## Density and minimum direct gap of crystals that contain zirconium: calculated values

For 8 crystals that contain zirconium I computed the density and minimum direct gap with revTPSS in VASP 6.6.1. The table gives the results.

| crystal | structure | density (g/cm³) | minimum direct gap (eV) |
|---|---|---|---|
| ZrTiPb2O6 | P4mm | 7.931 | 2.037 |
| ZrHf2TiO8 | I-42m | 7.896 | 3.559 |
| PbZrO3 | P4mm | 7.852 | 2.617 |
| ZrCdN2 | R-3m | 7.439 | 2.243 |
| BaSrZr2O6 | R3m | 5.700 | 3.338 |
| SrZrO3 | cubic perovskite | 5.228 | 3.728 |
| ZrO2 | I4_1/amd | 4.698 | 4.231 |
| ZrO2 | Pnma | 3.182 | 4.412 |

At the top of the range in density is ZrTiPb2O6 with 7.931 g/cm³, at the bottom ZrO2 (Pnma) with 3.182 g/cm³. As a tendency, the crystals whose density is higher have a smaller minimum direct gap. ZrHf2TiO8 and ZrCdN2 go against this. ZrHf2TiO8 has the higher density of the two (7.896 g/cm³ against 7.439 g/cm³), but its minimum direct gap of 3.559 eV is larger than the 2.243 eV of ZrCdN2. For ZrTiPb2O6 the density is 7.931 g/cm³ and the minimum direct gap 2.037 eV. For ZrHf2TiO8 the density is similar at 7.896 g/cm³, but the minimum direct gap is clearly different at 3.559 eV.